I calculated the maximum shift of a host atom, outward shift of the neighbours, density of states near the Fermi level and defect formation energy of 6 point defects in crystals that contain osmium with r2SCAN in the unnamed code, and the results are in the table below.

```json
[
  {"crystal": "Al13Os4", "crystal structure": "C2/m", "defect": "Al vacancy (site 2 of 7), cell of 33 atoms", "max. shift of a host atom (Å)": 1.03, "mean outward shift of neighbours (Å)": -0.17, "DOS within 0.4 eV of the Fermi level (states/eV per atom)": 0.26, "defect formation energy (eV)": 0.59},
  {"crystal": "Pt4Os", "crystal structure": "R-3m", "defect": "Pt vacancy (next to 12 Pt), cell of 34 atoms", "max. shift of a host atom (Å)": 0.06, "mean outward shift of neighbours (Å)": -0.05, "DOS within 0.4 eV of the Fermi level (states/eV per atom)": 1.08, "defect formation energy (eV)": 0.91},
  {"crystal": "OsMo3", "crystal structure": "Pm-3n", "defect": "Mo vacancy, cell of 31 atoms", "max. shift of a host atom (Å)": 0.14, "mean outward shift of neighbours (Å)": -0.05, "DOS within 0.4 eV of the Fermi level (states/eV per atom)": 0.89, "defect formation energy (eV)": 2.51},
  {"crystal": "LaOs4As12", "crystal structure": "Im-3", "defect": "Os vacancy, cell of 33 atoms", "max. shift of a host atom (Å)": 0.03, "mean outward shift of neighbours (Å)": -0.01, "DOS within 0.4 eV of the Fermi level (states/eV per atom)": 0.18, "defect formation energy (eV)": 2.90},
  {"crystal": "Os", "crystal structure": "hcp", "defect": "Os vacancy, cell of 35 atoms", "max. shift of a host atom (Å)": 0.03, "mean outward shift of neighbours (Å)": 0.00, "DOS within 0.4 eV of the Fermi level (states/eV per atom)": 0.62, "defect formation energy (eV)": 3.14},
  {"crystal": "CsOs2O6", "crystal structure": "Fd-3m", "defect": "Cs vacancy, cell of 35 atoms", "max. shift of a host atom (Å)": 0.14, "mean outward shift of neighbours (Å)": 0.04, "DOS within 0.4 eV of the Fermi level (states/eV per atom)": 0.59, "defect formation energy (eV)": 4.12}
]
```

On the whole, the outward shift of the neighbours tends to be larger where the defect formation energy is higher. Of all the crystals here, the Cs vacancy in CsOs2O6 has the largest outward shift of the neighbours (0.04 Å), while the Al vacancy in Al13Os4 has the smallest (-0.17 Å).

The defect energies assume neutral defects, with atoms exchanged with the pure elements.